Sheets that contain iodine compared by band gap, electron affinity and ionisation energy

Each row gives one of 10 sheets that contain iodine. The columns hold the band gap, electron affinity and ionisation energy, as calculated with r2SCAN+rVV10 in VASP 6.6.1. PBE+D3(BJ) was used for the preceding structure relaxation.

```
crystal	form	band gap (eV)	electron affinity (eV)	ionisation energy (eV)
SnPbI6	2 layers	0.925	5.4	6.34
InAgI4	2 layers	0.830	5.0	5.81
BiIO	3 layers	1.873	4.7	6.61
BiSbSe2I2	2 layers	1.626	4.6	6.27
NbIBrO	single layer	1.149	4.5	5.64
BiI3	2 layers	2.766	3.9	6.65
CdI2	2 layers	2.718	3.9	6.59
PbI2	2 layers	2.810	3.7	6.54
AuI	single layer	1.935	3.2	5.09
Li4I2O	3 layers	4.882	1.4	6.27
```

The band gap ranges from 0.830 eV for InAgI4 to 4.882 eV for Li4I2O. Crystals with a larger electron affinity mostly have a smaller band gap. The tendency has exceptions. Compare BiIO with NbIBrO. The electron affinity of BiIO is larger, at 4.7 eV versus 4.5 eV. Its band gap, at 1.873 eV versus 1.149 eV, is larger all the same.